Listed below are the density of states near the Fermi level and mean nearest-neighbour distance of 9 films with (101) faces. The values were calculated with VASP at the LDA level.

| crystal | crystal structure | film | DOS within 0.2 eV of the Fermi level (states/eV per atom) | mean nearest-neighbour distance (Å) |
|---|---|---|---|---|
| Hf10Al2Si3(101) | – | 10 Å, Al at the surface | 0.812 | 2.69 |
| Hf10Ga2Si3(101) | – | 10 Å, Ga at the surface | 0.795 | 2.68 |
| Hf10Si3Ge2(101) | – | 10 Å, Ge at the surface | 0.635 | 2.68 |
| Hf2Si(101) | I4/mcm | 6.0 Å | 0.949 | 2.66 |
| Ta2Ni(101) | I4/mcm | 9.4 Å | 1.056 | 2.49 |
| Ni2CuRu(101) | – | 8 Å, Ru at the surface | 1.487 | 2.43 |
| AlNi2Cu(101) | – | 8 Å, Al at the surface | 0.637 | 2.43 |
| Fe2B(101) | I4/mcm | 7.9 Å | 1.007 | 2.05 |
| CuO(101) | P4_2/mmc | 5.0 Å | 0.635 | 1.82 |

For the crystals considered here, mean nearest-neighbour distance and density of states near the Fermi level vary largely independently of each other. The largest mean nearest-neighbour distance is found for Hf10Al2Si3(101) (2.69 Å), the smallest for CuO(101) (1.82 Å).